VASP calculations at the PBEsol level provide the Poisson's ratio, mean nearest-neighbour distance and entropy at 298 K listed here for 12 crystals that contain aluminium.

| crystal | structure | Poisson's ratio | mean nearest-neighbour distance (Å) | entropy at 298 K (J/(K·mol of atoms)) |
|---|---|---|---|---|
| InAlSb2 | R3m | 0.28 | 2.7066 | 38.6 |
| TiAl3 | I4/mmm | 0.18 | 2.6980 | 22.4 |
| Al2CuAg | P2/m | 0.36 | 2.6685 | 33.1 |
| AlPt | P2_13 | 0.32 | 2.5962 | 31.0 |
| AlRh | CsCl type | 0.29 | 2.5741 | 24.9 |
| AlIn3As4 | P-4m2 | 0.29 | 2.5736 | 36.3 |
| Al3PtRhRu | P4mm | 0.30 | 2.5625 | 27.2 |
| ScAl2Ni3 | P-3m1 | 0.31 | 2.4926 | 28.4 |
| Al3Co2Rh | P-3m1 | 0.26 | 2.4580 | 22.9 |
| Al3InP4 | R3m | 0.28 | 2.3826 | 23.8 |
| AlMoB | Cmcm | 0.22 | 2.1494 | 17.2 |
| VAlB | Cmcm | 0.19 | 2.0848 | 15.5 |

The highest Poisson's ratio in the table belongs to Al2CuAg (0.36), the lowest to TiAl3 (0.18). Where the Poisson's ratio is higher, the entropy at 298 K tends to be higher too.

Compared with InAlSb2, ScAl2Ni3 has the higher Poisson's ratio (0.31 against 0.28), yet its entropy at 298 K, at 28.4 J/(K·mol of atoms) against 38.6 J/(K·mol of atoms), is lower. Another such case involves AlPt and AlIn3As4. Although the Poisson's ratio of AlPt (0.32) is higher than that of AlIn3As4 (0.29), the entropy at 298 K of AlPt is lower, at 31.0 J/(K·mol of atoms) compared with 36.3 J/(K·mol of atoms).